## A look at the mean nearest-neighbour distance and surface energy of films with (11-20) faces that contain phosphorus

Here are 9 films with (11-20) faces that contain phosphorus, each with its mean nearest-neighbour distance and surface energy. None of these numbers is measured. They come from MACE-MPA-0 calculations that I ran in MACE 0.3.16.

\begin{tabular}{lrrrr}
\hline
crystal & crystal structure & film & mean nearest-neighbour distance (Å) & surface energy (J/m²) \\
\hline
GaInP2(11-20) & R3m & 6.1 Å & 2.400 & 0.587 \\
Ba2PCl(11-20) & R-3m & 4.6 Å & 3.031 & 0.472 \\
In2TlP3(11-20) & P3m1 & 6.3 Å & 2.553 & 0.504 \\
In2SbP(11-20) & R3m & 4.4 Å & 2.598 & 0.341 \\
AlGa2In2P5(11-20) & R3m & 4.0 Å & 2.371 & 0.562 \\
TaNbP2(11-20) & P-6m2 & 10.0 Å & 2.497 & 2.020 \\
Ga5As3P2(11-20) & R3m & 7.9 Å & 2.407 & 0.605 \\
Al4GaP5(11-20) & R3m & 3.9 Å & 2.312 & 0.738 \\
AlGa4P5(11-20) & R3m & 3.8 Å & 2.312 & 0.690 \\
\hline
\end{tabular}

The surface energy and the mean nearest-neighbour distance largely move against each other: the higher the one, the smaller the other, as a rule. The tendency does not hold for TaNbP2(11-20) compared with AlGa2In2P5(11-20). Although the surface energy of TaNbP2(11-20) is higher (2.020 J/m² against 0.562 J/m²), its mean nearest-neighbour distance, 2.497 Å, is larger than the 2.371 Å of AlGa2In2P5(11-20).